**Data brief: effective hole mass, band gap and effective electron mass of crystals that contain carbon**

Each row is one of 7 crystals that contain carbon. The columns give effective hole mass, band gap and effective electron mass. Every value was calculated with GLLB-SC, using GPAW 26.7.0. The geometries are PBEsol-relaxed.

\begin{tabular}{lrrr}
\hline
crystal & hole mass (mₑ) & band gap (eV) & electron mass (mₑ) \\
\hline
SnC (zinc blende) & 0.184 & 1.21 & 0.08 \\
GeC (R-3m) & 0.305 & 0.84 & 0.31 \\
BPC2 (P222\_1) & 0.328 & 1.16 & 0.41 \\
GeC (zinc blende) & 0.342 & 2.66 & 0.33 \\
Si2SnC3 (Cmc2\_1) & 0.587 & 3.92 & 0.37 \\
Si2GeC3 (P6\_3mc) & 0.654 & 3.23 & 0.47 \\
CdCO3 (R-3c) & 1.651 & 5.25 & 0.60 \\
\hline
\end{tabular}

The trend is positive. A larger effective electron mass usually comes with a larger effective hole mass. BPC2 goes against this trend. Its effective electron mass is larger than that of GeC (zinc blende), 0.41 mₑ against 0.33 mₑ. Yet its effective hole mass is smaller, 0.328 mₑ against 0.342 mₑ. The largest effective electron mass belongs to CdCO3, at 0.60 mₑ. The smallest belongs to SnC, at 0.08 mₑ.